**Table of ionisation energy, electron affinity and minimum direct gap for films that contain phosphorus**

All values in the table come from HSE06 calculations in VASP 6.6.1, and they cover the ionisation energy, electron affinity and minimum direct gap of 10 films that contain phosphorus. All structures had been relaxed beforehand with r2SCAN.

```json
[
  {"crystal": "In5AsP3N(010)", "crystal structure": "Imm2", "film": "6.1 Å", "ionisation energy (eV)": 5.157, "electron affinity (eV)": 4.5, "minimum direct gap (eV)": 0.70},
  {"crystal": "Al4SbAsP2(11-20)", "crystal structure": "R3m", "film": "10.1 Å", "ionisation energy (eV)": 5.375, "electron affinity (eV)": 4.3, "minimum direct gap (eV)": 1.49},
  {"crystal": "AlGeP(11-20)", "crystal structure": "P3m1", "film": "7.8 Å", "ionisation energy (eV)": 5.453, "electron affinity (eV)": 4.4, "minimum direct gap (eV)": 1.15},
  {"crystal": "Al4Sb2AsP(010)", "crystal structure": "Cm", "film": "8.3 Å", "ionisation energy (eV)": 5.538, "electron affinity (eV)": 3.9, "minimum direct gap (eV)": 1.89},
  {"crystal": "Al5SbAs3P(11-20)", "crystal structure": "R3m", "film": "8.1 Å", "ionisation energy (eV)": 5.578, "electron affinity (eV)": 4.0, "minimum direct gap (eV)": 1.94},
  {"crystal": "GaInP2(11-20)", "crystal structure": "P3m1", "film": "10.0 Å", "ionisation energy (eV)": 5.700, "electron affinity (eV)": 3.6, "minimum direct gap (eV)": 2.29},
  {"crystal": "OsP2(010)", "crystal structure": "Pnnm", "film": "11.8 Å", "ionisation energy (eV)": 5.918, "electron affinity (eV)": 4.7, "minimum direct gap (eV)": 1.31},
  {"crystal": "B3AsP2(11-20)", "crystal structure": "P3m1", "film": "6.5 Å", "ionisation energy (eV)": 6.128, "electron affinity (eV)": 4.8, "minimum direct gap (eV)": 1.54},
  {"crystal": "AlIn2P2N(11-20)", "crystal structure": "P3m1", "film": "3.8 Å", "ionisation energy (eV)": 6.152, "electron affinity (eV)": 3.4, "minimum direct gap (eV)": 2.84},
  {"crystal": "Al5As3P2(11-20)", "crystal structure": "R3m", "film": "4.0 Å", "ionisation energy (eV)": 6.309, "electron affinity (eV)": 3.5, "minimum direct gap (eV)": 2.92}
]
```

Where the electron affinity is larger, the minimum direct gap tends to be smaller. Against this, B3AsP2(11-20) has a larger electron affinity than AlGeP(11-20) (4.8 eV against 4.4 eV), while its minimum direct gap is larger: 1.54 eV against 1.15 eV. Looking at minimum direct gap, Al5As3P2(11-20) comes out highest at 2.92 eV and In5AsP3N(010) lowest at 0.70 eV.